In the table, calculated values of the mean nearest-neighbour distance, Fermi velocity and density of states near the Fermi level are given for 11 crystals that contain aluminium. The calculations were performed with VASP 6.6.1 at the PW91 level.

```
crystal,structure,mean nearest-neighbour distance (Å),mean Fermi velocity (×10⁵ m/s),DOS within 0.2 eV of the Fermi level (states/eV per atom)
AlNi,Cmcm,2.40,6.2,0.422
AlFe,CsCl type,2.49,3.1,1.116
Al2Rh,P4/mmm,2.55,7.2,0.423
Al2Ir,P4/mmm,2.57,8.5,0.323
NbAlCo2,P4/mmm,2.58,2.5,0.884
TaAlCo2,P4/mmm,2.58,2.7,0.843
AlRu,CsCl type,2.60,5.4,0.815
AlW,Cmmm,2.70,7.1,0.478
TiAl2Rh,P4/mmm,2.77,3.6,0.755
TaAl2Rh,P4/mmm,2.78,4.9,0.535
AlAg3,Fm-3m,2.82,13.0,0.276
```

Crystals with a higher Fermi velocity tend to have a lower density of states near the Fermi level. Not every pair fits. For AlFe the Fermi velocity is 3.1 ×10⁵ m/s and the density of states near the Fermi level is 1.116 states/eV per atom. For NbAlCo2 they are 2.5 ×10⁵ m/s and 0.884 states/eV per atom. The density of states near the Fermi level of AlFe is higher, although its Fermi velocity is higher. The density of states near the Fermi level ranges from 0.276 states/eV per atom for AlAg3 to 1.116 states/eV per atom for AlFe.